Minimum direct gaps of crystals of three elements

This table reports calculated minimum direct gaps for 9 crystals of three elements. The calculations were made with HSE06 in VASP. The geometry of each crystal comes from a prior relaxation with rev-vdW-DF2. The mean atomic mass follows directly from the formula and does not depend on the calculations.

| crystal | structure | minimum direct gap (eV) | mean atomic mass (u) |
|---|---|---|---|
| La2GeI2 | R-3m | 0.776 | 120.8 |
| W3MoSe8 | Pmm2 | 1.616 | 106.6 |
| ZrPtSe4 | P2_1/m | 1.015 | 100.4 |
| GaInSe2 | P-6m2 | 1.252 | 85.6 |
| WMo3S8 | Pmm2 | 2.038 | 60.7 |
| ZrTi2S6 | P-3m1 | 1.204 | 42.1 |
| MnPO3 | C2/m | 5.150 | 26.8 |
| AlBN2 | C2/m | 4.043 | 16.5 |
| AlBN2 | Cmm2 | 3.635 | 16.5 |

As a tendency, the mean atomic mass and the minimum direct gap run in opposite directions: the crystals whose mean atomic mass is higher mostly have a minimum direct gap that is smaller. The tendency does not hold for W3MoSe8 and ZrTi2S6. The mean atomic mass is 106.6 u for W3MoSe8 and 42.1 u for ZrTi2S6, so it is higher for W3MoSe8, whereas the minimum direct gap of W3MoSe8 (1.616 eV) is larger than that of ZrTi2S6 (1.204 eV).